**Outward shift of the neighbours, maximum shift of a host atom and defect formation energy for point defects in crystals that contain tungsten**

We calculated the outward shift of the neighbours, maximum shift of a host atom and defect formation energy of 13 point defects in crystals that contain tungsten with r2SCAN+D3(BJ), using VASP. The values are collected below.

```
crystal,crystal structure,defect,mean outward shift of neighbours (Å),max. shift of a host atom (Å),defect formation energy (eV)
WMoSe4,Pmmn,"Se-on-Mo antisite, cell of 24 atoms",0.098,0.16,5.57
W4TeS7,P3m1,"W vacancy (site 3 of 4), cell of 35 atoms",0.069,0.12,6.47
NbW3SeS7,P3m1,"S-on-W antisite (site 3 of 3), cell of 36 atoms",0.066,0.11,5.70
Nb2WMoSe8,Pmm2,"Nb vacancy (site 1 of 2), cell of 23 atoms",0.054,0.54,5.30
TaWMo2S8,P3m1,"Ta-on-Mo antisite (site 1 of 2), cell of 36 atoms",0.028,0.03,-0.61
W2SeS3,P-3m1,"W vacancy (next to 3 S and 3 Se), cell of 35 atoms",-0.008,0.12,5.51
WMoSe3S,P3m1,"W vacancy, cell of 23 atoms",-0.016,0.10,5.04
WMo3Se8,P-6m2,"Se vacancy (site 3 of 4), cell of 35 atoms",-0.016,0.06,3.19
VWS4,P-6m2,"S vacancy (next to 3 W), cell of 23 atoms",-0.039,0.05,3.52
ReWMo2S8,Pmm2,"S vacancy (next to 1 Mo and 2 Re), cell of 23 atoms",-0.041,0.15,1.59
W4SeS7,Cm,"S vacancy (site 5 of 7), cell of 23 atoms",-0.046,0.06,3.50
NbW2MoS8,Pmm2,"S vacancy (site 3 of 4), cell of 23 atoms",-0.060,0.08,2.96
TaWTeS3,P3m1,"Te vacancy, cell of 23 atoms",-0.089,0.11,2.17
```

The outward shift of the neighbours is largest for the Se-on-Mo antisite in WMoSe4 and smallest for the Te vacancy in TaWTeS3, with values of 0.098 Å and −0.089 Å. The defect formation energy and the outward shift of the neighbours tend to rise together: where the defect formation energy is higher, the outward shift of the neighbours is usually larger.

Compare the S vacancy in W4SeS7 and the Ta-on-Mo antisite in TaWMo2S8: the defect formation energy of the S vacancy in W4SeS7 is higher (3.50 eV against −0.61 eV), while its outward shift of the neighbours of −0.046 Å is smaller than the 0.028 Å of the Ta-on-Mo antisite in TaWMo2S8. Crystals that contain sulfur (10 of them) average −0.014 Å in outward shift of the neighbours, compared with 0.045 Å for the remaining entries. The Se-on-Mo antisite in WMoSe4 and the W vacancy in W2SeS3 have nearly the same defect formation energy (5.57 eV and 5.51 eV) but clearly different outward shifts of the neighbours (0.098 Å and −0.008 Å).

The pure elements serve as the reservoir for added or removed atoms, and all defects are neutral.